Computed densities of states near the Fermi level in crystals of four elements

The densities of states near the Fermi level shown below were computed for 16 crystals of four elements using r2SCAN+rVV10 in VASP 6.6.1. The crystal structures entering these calculations had been relaxed with PBE+D3(BJ) in a prior step. Note that the mean atomic mass is determined by the composition, not by the calculations.

```
crystal             mean atomic mass (u)  DOS within 0.2 eV of the Fermi level (states/eV per atom)
CuC2S2N2 (P-1)                      25.7                                                      0.224
Al2B2SbN3 (Pmm2)                    29.9                                                      0.105
GaB3SbN3 (Pmm2)                     33.2                                                      0.125
Ga4As2PN (Pmm2)                     59.2                                                      0.164
GaCuAsCl (R3m)                      60.9                                                      0.222
ScIn2AsP2 (P-6m2)                   68.6                                                      0.093
MoSnSe2S2 (P3m1)                    72.8                                                      0.194
AgSbPCl (Amm2)                      74.0                                                      0.184
TaVSe2S2 (P3m1)                     75.7                                                      0.435
TaNbSe2S2 (P3m1)                    82.7                                                      0.814
MgPbI2O2 (Pmm2)                     86.2                                                      0.444
ScIn2BiP2 (P-6m2)                   90.9                                                      0.556
BiSbAs2Cl2 (P-6m2)                  91.9                                                      0.481
ZrHfNbSe6 (P3m1)                    92.9                                                      0.304
HfSnP2I2 (Pm)                      102.2                                                      0.258
ZrWTe2Se2 (P2/m)                   114.7                                                      0.513
```

A higher mean atomic mass generally goes along with a higher density of states near the Fermi level in this set. Not every pair follows this pattern. Although ScIn2AsP2 has a higher mean atomic mass than CuC2S2N2, 68.6 u versus 25.7 u, its density of states near the Fermi level of 0.093 states/eV per atom is lower than that of CuC2S2N2, which is 0.224 states/eV per atom. Likewise, HfSnP2I2 has a higher mean atomic mass than TaNbSe2S2 (102.2 u and 82.7 u, respectively), but the density of states near the Fermi level of HfSnP2I2 is lower: 0.258 states/eV per atom, compared with 0.814 states/eV per atom for TaNbSe2S2. Of all entries, TaNbSe2S2 shows the highest density of states near the Fermi level and ScIn2AsP2 the lowest.